This table gives calculated work function, mean nearest-neighbour distance and surface energy for 8 films with (001) faces. The method is r2SCAN, and the program is GPAW.

| crystal | crystal structure | film | work function (eV) | mean nearest-neighbour distance (Å) | surface energy (J/m²) |
|---|---|---|---|---|---|
| Pd(001) | fcc | 5.9 Å | 5.096 | 2.75 | 1.732 |
| RuAs(001) | Pnma | 9.5 Å | 5.024 | 2.44 | 1.528 |
| Pd4Se(001) | P-42_1c | 8.5 Å | 4.758 | 2.46 | 1.249 |
| CoGe(001) | P2_13 | 4.6 Å | 4.579 | 2.33 | 1.366 |
| Cu(001) | fcc | 9.1 Å | 4.499 | 2.51 | 1.686 |
| Al(001) | fcc | 8.0 Å | 4.375 | 2.82 | 1.068 |
| In3Ru(001) | P4_2/mnm | 3.6 Å | 4.199 | 2.69 | 1.333 |
| La(001) | fcc | 7.7 Å | 2.734 | 3.53 | 0.702 |

The work function and the surface energy tend to rise together: a larger work function usually comes with a higher surface energy. The tendency does not hold for Pd4Se(001) and Cu(001). The work function of Pd4Se(001) is larger (4.758 eV against 4.499 eV), but its surface energy is lower (1.249 J/m² against 1.686 J/m²). The work function ranges from 2.734 eV for La(001) to 5.096 eV for Pd(001).